### Table of elastic constant C33, Poisson's ratio, lattice parameter a and transverse speed of sound for crystals of space group P-3m1 that contain nitrogen

For 10 crystals of space group P-3m1 that contain nitrogen, the table gives the elastic constant C33, Poisson's ratio, lattice parameter a and transverse speed of sound as calculated with MACE-MPA-0 in MACE.

| crystal | C33 (GPa) | Poisson's ratio | a (Å) | transverse speed of sound (km/s) |
|---|---|---|---|---|
| Zr2CN4 | 187.1 | 0.3595 | 3.56 | 2.9 |
| Sc2InN3 | 282.6 | 0.2445 | 3.26 | 4.4 |
| LaY2N3 | 289.7 | 0.2298 | 3.56 | 3.9 |
| Hf3Nb2MoN6 | 322.7 | 0.3385 | 3.18 | 2.9 |
| Ti2NbN3 | 364.6 | 0.2741 | 3.03 | 4.7 |
| Sc2GaN3 | 406.4 | 0.2625 | 3.16 | 4.7 |
| Sc2AlN3 | 471.2 | 0.2272 | 3.11 | 5.8 |
| HfWN2 | 475.7 | 0.3123 | 2.99 | 2.7 |
| HfMo2N3 | 594.5 | 0.2995 | 2.96 | 3.7 |
| NbCrMo2N4 | 725.4 | 0.3059 | 2.86 | 4.6 |

As a tendency, a smaller lattice parameter a is found together with a higher elastic constant C33. LaY2N3 runs against this tendency: its elastic constant C33 is higher than that of Sc2InN3 (289.7 GPa vs. 282.6 GPa), but its lattice parameter a is larger (3.56 Å vs. 3.26 Å). Crystals that contain molybdenum (3 in the table) average 3.00 Å in lattice parameter a, the others 3.24 Å.